Computed shear modulus and Debye temperature for crystals that contain cobalt

So we have 8 crystals that contain cobalt. For each, the table shows the shear modulus and Debye temperature, calculated with PET-OMat-S. The code was UPET.

```
crystal              shear modulus (GPa)  elastic Debye temperature (K)
LaCoNiGe2 (P4/mmm)                 41.71                         300.15
MgCdCo2O4 (Pm)                     28.66                         338.61
Fe2CoPd (P2/m)                     58.50                         363.69
AlCo4Si3Ge4 (I-42m)                46.81                         379.09
Al6Co2Cu3Rh (Cmmm)                 58.92                         439.06
FeCoNi2 (P-3m1)                    83.24                         460.47
TiCo4W (Pmma)                     116.15                         475.50
ZrCoH2 (Cmmm)                      67.78                         495.51
```

Now compare the shear modulus with the Debye temperature. A higher shear modulus mostly comes with a higher Debye temperature. Here's an exception. The shear modulus of LaCoNiGe2, 41.71 GPa, is higher than the 28.66 GPa of MgCdCo2O4. Even so, the Debye temperature of LaCoNiGe2 is lower: 300.15 K, where MgCdCo2O4 has 338.61 K.